Computed lattice parameter c, lattice parameter b and mean nearest-neighbour distance of crystals of space group Pmn2_1 that contain copper

For 7 crystals of space group Pmn2_1 that contain copper, lattice parameter c, lattice parameter b and mean nearest-neighbour distance were calculated with PBE in CP2K 2026.2. The table sums up what came out. Unlike the other columns, mean atomic mass follows from the chemical formula alone.

\begin{tabular}{lrrrr}
\hline
crystal & mean atomic mass (u) & c (Å) & b (Å) & mean nearest-neighbour distance (Å) \\
\hline
CoCuSi2 & 45 & 5.7024 & 5.21 & 2.294 \\
CuSeS & 58 & 6.0796 & 4.92 & 2.301 \\
Ga2CoCu & 65 & 5.0897 & 5.16 & 2.510 \\
CoCuGe2 & 67 & 5.9707 & 5.43 & 2.387 \\
AlCu2Sb & 69 & 5.0820 & 6.60 & 2.573 \\
CoCuSn2 & 90 & 5.4824 & 6.56 & 2.624 \\
CuAuGe2 & 101 & 4.8272 & 6.76 & 2.520 \\
\hline
\end{tabular}

In most cases a higher mean atomic mass goes along with a larger lattice parameter b. The trend breaks for CuSeS and CoCuSi2. With 58 u against 45 u, the mean atomic mass of CuSeS is higher, while its lattice parameter b of 4.92 Å is smaller than the 5.21 Å of CoCuSi2.

Going down the group in the series CoCuSi2 5.21 Å, CoCuGe2 5.43 Å, CoCuSn2 6.56 Å, the lattice parameter b rises at every step. The lattice parameter b is largest for CuAuGe2, at 6.76 Å, and smallest for CuSeS, at 4.92 Å.